## Values of elastic constant C12, formation energy, maximum zone-centre phonon frequency without LO shift and elastic constant C44 across crystals that contain molybdenum

Calculations with PET-OMat-S in UPET give the elastic constant C12, formation energy, maximum zone-centre phonon frequency without LO shift and elastic constant C44 of 10 crystals that contain molybdenum, collected in the table.

```
crystal   structure  C12 (GPa)  formation energy (eV/atom)  max. phonon at Γ, no LO shift (cm⁻¹)  C44 (GPa)
NbCo2Mo        P4mm     232.42                        0.06                                223.55       74.8
TiAlCoMo      F-43m     140.75                       −0.02                                326.51       50.8
TiMo      CsCl type     152.39                       −0.03                                242.96        1.8
Al10CuMo        R-3      78.76                       −0.08                                379.38       20.9
TaNbMo2     Heusler     154.27                       −0.14                                241.25       40.6
Ta3WMo3         R3m     179.70                       −0.14                                234.29       94.6
GaMo2C          R3m     102.80                       −0.15                                592.54      117.7
TaMo3N4        R-3m     267.83                       −0.32                                539.09      132.1
VMoB4         P-6m2     120.45                       −0.52                                950.56      216.4
TaMo2CN2       P3m1     199.57                       −0.55                                695.56      166.1
```

Crystals with a higher formation energy tend to have a lower elastic constant C44. NbCo2Mo departs from this trend: its formation energy of 0.06 eV/atom exceeds the −0.08 eV/atom of Al10CuMo, yet its elastic constant C44 of 74.8 GPa is higher than the 20.9 GPa of Al10CuMo.